**Point defects in crystals that contain antimony: calculated distance to the site's neighbours and maximum gap near the Fermi level**

The distance to the site's neighbours and maximum gap near the Fermi level given below for 10 point defects in crystals that contain antimony come from calculations with PBEsol in VASP 6.6.1.

```
crystal        crystal structure                             defect  mean distance to neighbours (Å)  max. gap near the Fermi level (eV)
BiSbTe3                        –  Si-doped, sheet, cell of 30 atoms                           2.8220                                 0.2
Cu10Hg2Sb4S13              I-42m         Ca-doped, cell of 29 atoms                           2.7213                                 0.3
Ga3SbAs2                      Cm                           16.7% Be                           2.3236                                 0.4
Rb2KAu3Sb2                  R-3m         Sr-doped, cell of 32 atoms                           3.9779                                 0.4
Sb4Te3Se3                      –  Ge-doped, sheet, cell of 20 atoms                           2.8714                                 0.5
GeSb2Te4                       –                      25% Pb, sheet                           3.1713                                 0.5
Sb2Se3                         –                    8.33% As, sheet                           2.7046                                 0.6
Bi2Sb2Te3S3                    –  Mg-doped, sheet, cell of 20 atoms                           2.8213                                 0.7
YSb                  zinc blende         Ca-doped, cell of 32 atoms                           3.1084                                 1.3
Li3SbS3                      R-3         Pb-doped, cell of 28 atoms                           2.8228                                 1.9
```

Across this set, knowing the distance to the site's neighbours of a crystal says little about its maximum gap near the Fermi level. The largest maximum gap near the Fermi level in the table belongs to Pb-doped Li3SbS3, at 1.9 eV, while Si-doped BiSbTe3 has the smallest, at 0.2 eV.